The following table collects calculated distance to the site's neighbours and change in volume per atom for 8 point defects in crystals that contain lanthanum. We obtain them with SCAN in VASP 6.6.1.

| crystal | crystal structure | defect | mean distance to neighbours (Å) | change in volume (%) |
|---|---|---|---|---|
| LaAsTe | Pnma | 25% Se | 2.5388 | 1.634 |
| LaRh2B2C | I4/mmm | Lu-doped, cell of 30 atoms | 2.5935 | −1.631 |
| LaCo2P2 | I4/mmm | 25% Cl | 2.4864 | 2.453 |
| LaRu2P2 | I4/mmm | Cu-doped, cell of 25 atoms | 2.3814 | 0.186 |
| LaFe4P12 | Im-3 | 25% Ru | 2.3417 | 2.712 |
| LaYAl4 | F-43m | Zr-doped, cell of 24 atoms | 3.2605 | −3.059 |
| KLaTi2O6 | P4/mmm | 8.33% N | 1.9712 | 1.263 |
| LaPt5 | P6/mmm | 10% Cu | 2.6013 | −1.556 |

The distance to the site's neighbours and the change in volume per atom tend to move in opposite directions: a larger distance to the site's neighbours usually comes with a smaller change in volume per atom. The tendency does not hold for LaAsTe with 25% Se and Cu-doped LaRu2P2. Although LaAsTe with 25% Se has a larger distance to the site's neighbours (2.5388 Å against 2.3814 Å), its change in volume per atom is larger than that of Cu-doped LaRu2P2 (1.634 % against 0.186 %). Although the distance to the site's neighbours of Cu-doped LaRu2P2 (2.3814 Å) almost equals that of LaFe4P12 with 25% Ru (2.3417 Å), their changes in volume per atom differ clearly: 0.186 % against 2.712 %.